# Crystals of the NiAs type: computed Fermi velocity, lattice parameter a and density of states near the Fermi level

Below are 8 crystals of the NiAs type with their Fermi velocity, lattice parameter a and density of states near the Fermi level. The values were calculated with PBE, using the unnamed code. The mean atomic masses are taken from the formulas and were not calculated.

```
crystal  mean Fermi velocity (×10⁵ m/s)   a (Å)  DOS within 0.2 eV of the Fermi level (states/eV per atom)  mean atomic mass (u)
CoO                                 1.6  2.8178                                                        1.2                    37
FeS                                 2.5  3.3305                                                        1.0                    44
MoAs                                5.0  3.3435                                                        0.5                    85
NiP                                 5.6  3.4450                                                        0.5                    45
NiAs                                5.3  3.6474                                                        0.6                    67
LaI                                 3.5  3.9767                                                        0.6                   133
TiSb                                2.4  4.0510                                                        0.9                    85
CdAs                                7.6  4.2212                                                        0.6                    94
```

CdAs has the largest lattice parameter a in the table (4.2212 Å). The smallest lattice parameter a belongs to CoO (2.8178 Å). In most cases, the crystal with the larger lattice parameter a also has the higher mean atomic mass. Compare NiAs with MoAs: lattice parameter a 3.6474 Å against 3.3435 Å, mean atomic mass 67 u against 85 u. The lattice parameter a of NiAs is larger, and still its mean atomic mass is lower. For FeS and MoAs, the lattice parameter a hardly differs (3.3305 Å, 3.3435 Å), while the mean atomic mass does (44 u, 85 u).